# Volume per atom and density for a set of crystals of space group Cmm2

Listed below are the volume per atom and density of 10 crystals of space group Cmm2, as calculated with PBE in Quantum ESPRESSO.

```json
[
  {"crystal": "ZnCd3Te2Se2", "volume per atom (Å³)": 31.24, "density (g/cm³)": 5.419},
  {"crystal": "Al2In2Sb3N", "volume per atom (Å³)": 26.54, "density (g/cm³)": 5.185},
  {"crystal": "AlIn2BSb2As2", "volume per atom (Å³)": 26.46, "density (g/cm³)": 5.183},
  {"crystal": "GaIn3As2N2", "volume per atom (Å³)": 20.67, "density (g/cm³)": 5.946},
  {"crystal": "Ta3NbWMo3", "volume per atom (Å³)": 16.87, "density (g/cm³)": 13.626},
  {"crystal": "SrCaZn5Ni5", "volume per atom (Å³)": 15.93, "density (g/cm³)": 6.497},
  {"crystal": "Zr2HfTiO8", "volume per atom (Å³)": 12.34, "density (g/cm³)": 6.022},
  {"crystal": "Nb2IrWO8", "volume per atom (Å³)": 11.59, "density (g/cm³)": 8.237},
  {"crystal": "MnCo7", "volume per atom (Å³)": 11.08, "density (g/cm³)": 8.758},
  {"crystal": "Co7Cu", "volume per atom (Å³)": 10.98, "density (g/cm³)": 9.001}
]
```

A larger volume per atom usually comes with a lower density in this table, with some exceptions. For Ta3NbWMo3 and Nb2IrWO8 the tendency is reversed: volume per atom 16.87 Å³ against 11.59 Å³, density 13.626 g/cm³ against 8.237 g/cm³, so Ta3NbWMo3 has the larger volume per atom but the higher density.

Although each atom of Ta3NbWMo3 takes up more room than in Nb2IrWO8, Ta3NbWMo3 has the higher density. Its mean atomic mass of 138.4 u, compared with 57.5 u, explains this fully. Of all entries, Ta3NbWMo3 has the highest density (13.626 g/cm³) and AlIn2BSb2As2 the lowest (5.183 g/cm³).